Calculations with PBEsol in Elk 10.4.9 were carried out for 11 crystals that contain oxygen, and the resulting minimum direct gaps are tabulated below. The crystal structures were relaxed with PBE before these calculations. The mean atomic mass column follows directly from the formula, not from the calculations.

```
crystal           structure  mean atomic mass (u)  minimum direct gap (eV)
GeSnO4                I-4m2                    43                    1.566
SnTeO4                 Cmmm                    52                    1.648
LuNbO4                P-4m2                    55                    1.939
Zr2SnPbO6            P4/mmm                    60                    1.984
Ba2TiSnO6              Amm2                    54                    2.288
Sr2HfTiO6            P4/mmm                    50                    2.454
CaZr2PbO6            P4/mmm                    53                    2.798
NaTaO3     cubic perovskite                    50                    2.963
KNbO3                  Amm2                    36                    3.029
BaZr2PbO6            P4/mmm                    62                    3.307
SrZrO3     cubic perovskite                    45                    3.547
```

Among the crystals listed, the minimum direct gap is largest for SrZrO3 at 3.547 eV and smallest for GeSnO4 at 1.566 eV. For these crystals, the mean atomic mass shows no clear dependence on the minimum direct gap. The 4 crystals that contain tin have a mean minimum direct gap of 1.871 eV, the others one of 2.862 eV. It cannot be concluded from these calculations that all of the crystals can be made. Several exist only on paper.